We calculated the work function and density of states near the Fermi level of 12 films with (11-20) faces with optB86b-vdW. The calculations used VASP 6.6.1. The table gives the results. All geometries had been optimized with PBEsol before this work.

| crystal | crystal structure | film | work function (eV) | DOS within 0.2 eV of the Fermi level (states/eV per atom) |
|---|---|---|---|---|
| Bi(11-20) | R-3m | 13.6 Å | 4.151 | 0.3 |
| Ti3Al2(11-20) | – | 7 Å, Al at the surface | 4.325 | 0.9 |
| CoAg(11-20) | WC type | 9.3 Å | 4.451 | 1.2 |
| Si2GeC(11-20) | R3m | 10.1 Å | 4.567 | 0.3 |
| TaN(11-20) | WC type | 5.9 Å | 4.587 | 0.6 |
| CoRh(11-20) | R-3m | 7.8 Å | 4.614 | 1.6 |
| Ti3Ni2(11-20) | – | 7 Å, Ni at the surface | 4.660 | 1.0 |
| CoCu(11-20) | WC type | 8.6 Å | 4.680 | 1.1 |
| MnTe(11-20) | wurtzite | 6.6 Å | 4.863 | 0.6 |
| NbB2(11-20) | – | 9 Å, Nb at the surface | 4.867 | 0.3 |
| NiS(11-20) | R3m | 4.7 Å | 5.292 | 0.7 |
| Nb2WB6(11-20) | – | 9 Å, W at the surface | 5.481 | 0.4 |

CoRh(11-20) and Ti3Ni2(11-20) nearly match in work function: 4.614 eV against 4.660 eV. In density of states near the Fermi level they do not: 1.6 states/eV per atom against 1.0 states/eV per atom. Here, knowing the work function says little about the density of states near the Fermi level. For the 3 crystals that contain cobalt, the density of states near the Fermi level averages 1.3 states/eV per atom. The remaining crystals average 0.6 states/eV per atom.